**Results for crystals of space group P3_221: lattice parameter a, elastic constant C12 and shear modulus**

Listed below are 6 crystals of space group P3_221 with their lattice parameter a, elastic constant C12 and shear modulus, as obtained from SevenNet-l3i5 calculations in SevenNet.

```json
[
  {"crystal": "SiO2", "a (Å)": 5.028, "C12 (GPa)": -1.4, "shear modulus (GPa)": 40.75},
  {"crystal": "AlNO4", "a (Å)": 4.580, "C12 (GPa)": 47.9, "shear modulus (GPa)": 37.01},
  {"crystal": "AlAsO4", "a (Å)": 5.132, "C12 (GPa)": 14.5, "shear modulus (GPa)": 24.14},
  {"crystal": "GeO2", "a (Å)": 5.101, "C12 (GPa)": 21.3, "shear modulus (GPa)": 25.93},
  {"crystal": "GaNO4", "a (Å)": 4.535, "C12 (GPa)": 49.9, "shear modulus (GPa)": 31.49},
  {"crystal": "SnO2", "a (Å)": 5.432, "C12 (GPa)": 10.9, "shear modulus (GPa)": 6.94}
]
```

Of all entries, SiO2 has the highest shear modulus, at 40.75 GPa, and SnO2 the lowest, at 6.94 GPa. Crystals with a larger lattice parameter a tend to have a lower shear modulus. Against this tendency, the shear modulus of SiO2 (40.75 GPa) is higher than that of GaNO4 (31.49 GPa), even though the lattice parameter a of SiO2 (5.028 Å) is larger than that of GaNO4 (4.535 Å). For the series SiO2 40.75 GPa, GeO2 25.93 GPa, SnO2 6.94 GPa, where only one element changes down its group, the shear modulus is found to decrease monotonically.